Computed band gap, lattice parameter a and formation energy for crystals of space group Fm-3m that contain lead

The following table holds 8 crystals of space group Fm-3m that contain lead together with their band gap, lattice parameter a and formation energy, all calculated by me with HSE06 in VASP 6.6.1.

```
crystal    band gap (eV)  a (Å)  formation energy (eV/atom)
RuPb2BiO6           0.78   8.37                     -0.9304
ScTaPb2O6           3.67   8.13                     -2.4352
BaGe2PbO6           0.88   7.74                     -1.7689
CaGe2PbO6           1.49   7.57                     -1.8164
SrGe2PbO6           1.24   7.64                     -1.8301
NbAlPb2O6           3.67   7.83                     -2.2175
Ba2TiPbO6           3.08   8.24                     -2.5052
SrYPb6              0.00   9.84                     -0.3804
```

The band gap and the formation energy tend to move in opposite directions: where the band gap is larger, the formation energy is mostly lower. One counterexample is NbAlPb2O6 compared with Ba2TiPbO6. Its band gap is larger (3.67 eV versus 3.08 eV), while its formation energy is higher (-2.2175 eV/atom versus -2.5052 eV/atom). I find the highest formation energy for SrYPb6 (-0.3804 eV/atom) and the lowest for Ba2TiPbO6 (-2.5052 eV/atom). I find no steady trend in the formation energy as one element is replaced by the next heavier one in its group: CaGe2PbO6 -1.8164 eV/atom, SrGe2PbO6 -1.8301 eV/atom, BaGe2PbO6 -1.7689 eV/atom.